## Table of maximum atomic spin moment and formation energy for crystals that contain manganese

We ran PBE+U calculations in VASP 6.6.1 on 9 crystals that contain manganese, and the table shows the resulting maximum atomic spin moment and formation energy.

```
crystal      structure  max. spin moment of an atom (μB)  formation energy (eV/atom)
Na2YMnF7          Imma                               4.7                      -3.497
V4MnCoO8           I-4                               4.5                      -2.331
Mn2Co2Sb2O9      P-3c1                               4.6                      -1.784
LaMg3Mn4O12       Im-3                               3.4                      -2.478
Rb3VMn2O6          P-1                               3.8                      -1.999
LuMnO3          P6_3cm                               3.8                      -3.116
Rb4MnGe2O7         P-1                               4.6                      -2.019
MnAgOF3           P2_1                               3.5                      -1.934
Li2MnSnO4         Imma                               4.6                      -2.126
```

We could not find any clear connection between the formation energy and the maximum atomic spin moment in these crystals. The largest maximum atomic spin moment in the table belongs to Na2YMnF7 (4.7 μB), and the smallest to LaMg3Mn4O12 (3.4 μB). Rb3VMn2O6 and Rb4MnGe2O7 match closely in formation energy (-1.999 eV/atom versus -2.019 eV/atom) but are well apart in maximum atomic spin moment, where Rb3VMn2O6 has 3.8 μB and Rb4MnGe2O7 has 4.6 μB.